### A computational survey of net spin moment per atom and volume per atom in crystals that contain lead

The net spin moment per atom and volume per atom of 6 crystals that contain lead were determined by PBEsol calculations in Quantum ESPRESSO 7.5 and are presented below. The mean atomic mass requires no calculation and is obtained from the chemical formula.

```
crystal             net moment per atom (μB)  mean atomic mass (u)  volume per atom (Å³)
TaRuPb2O6 (P4/mmm)                      0.10                    79                 12.73
CaCo2Pb9 (P6/mmm)                       0.11                   169                 27.42
Co3NiSiPb (P3m1)                        0.43                    78                 12.74
Fe3Co3Pb2C2 (Pmmm)                      0.58                    78                 11.49
MnCo2Pb (Heusler)                       1.28                    95                 13.52
CrPb2 (P6_222)                          1.37                   155                 24.54
```

A higher mean atomic mass is, for the most part, accompanied by a larger volume per atom. This tendency is not without exceptions. Although TaRuPb2O6 has the higher mean atomic mass (79 u against 78 u for Co3NiSiPb), its volume per atom of 12.73 Å³ is smaller than that of Co3NiSiPb, 12.74 Å³. Among the crystals considered, CaCo2Pb9 has the largest volume per atom (27.42 Å³), while Fe3Co3Pb2C2 has the smallest (11.49 Å³).